## Point defects in crystals that contain germanium: maximum shift of a host atom and outward shift of the neighbours

This table contains 15 point defects in crystals that contain germanium. Their maximum shift of a host atom and outward shift of the neighbours were not taken from experiment but calculated with PBE in CP2K.

```
crystal      crystal structure                                                                          defect  max. shift of a host atom (Å)  mean outward shift of neighbours (Å)
Si3Ge                      R3m                               Si-on-Ge antisite (site 1 of 2), cell of 32 atoms                          0.047                                -0.039
Ge2SiN4                   Imma                                             Ge-on-Si antisite, cell of 28 atoms                          0.090                                 0.075
Si5Ge4Sn                  Imm2                                             Si-on-Sn antisite, cell of 50 atoms                          0.192                                -0.186
SiGe5                       Cm  Ge-on-Si antisite, +1.5% biaxial strain in the (11-20) plane, cell of 24 atoms                          0.049                                 0.041
SiGe2Sn                    R3m                               Sn-on-Si antisite (site 2 of 2), cell of 32 atoms                          0.154                                 0.150
SiGe4                     R-3m                               Si-on-Ge antisite (site 4 of 4), cell of 30 atoms                          0.050                                -0.048
WSiGe                     I4mm                                              W-on-Ge antisite, cell of 27 atoms                          0.082                                -0.025
Si2GeN4                 P2_1/m                                             Si-on-Ge antisite, cell of 28 atoms                          0.092                                -0.084
Pd6Si2Ge                    P3                                      Si vacancy (site 2 of 2), cell of 26 atoms                          0.219                                -0.056
Si5Ge4Sn3                 P3m1                               Si-on-Ge antisite (site 2 of 4), cell of 36 atoms                          0.056                                -0.055
SiGeSn2O8                 Cmm2                                       O vacancy (site 1 of 4), cell of 23 atoms                          0.533                                -0.142
Ge5Sn3                    P3m1                                      Sn vacancy (site 3 of 3), cell of 31 atoms                          0.539                                -0.511
SiGe5N8                     Pm                               Si-on-Ge antisite (site 5 of 5), cell of 28 atoms                          0.099                                -0.092
Si3Ge13                     Cm                                      Si vacancy (site 1 of 2), cell of 31 atoms                          0.299                                -0.191
TiTa2Si4Ge2                 C2                                                    Ta vacancy, cell of 26 atoms                          0.164                                -0.052
```

- For most crystals in the table, a larger maximum shift of a host atom is accompanied by a smaller outward shift of the neighbours.
- One deviation is found for the Sn-on-Si antisite in SiGe2Sn and the Si-on-Ge antisite in SiGe4. The maximum shift of a host atom is 0.154 Å for the Sn-on-Si antisite in SiGe2Sn and 0.050 Å for the Si-on-Ge antisite in SiGe4, while the outward shift of the neighbours is 0.150 Å and -0.048 Å, so the outward shift of the neighbours of the Sn-on-Si antisite in SiGe2Sn is larger despite its larger maximum shift of a host atom.
- The largest maximum shift of a host atom in the table is found for the Sn vacancy in Ge5Sn3 (0.539 Å), the smallest for the Si-on-Ge antisite in Si3Ge (0.047 Å).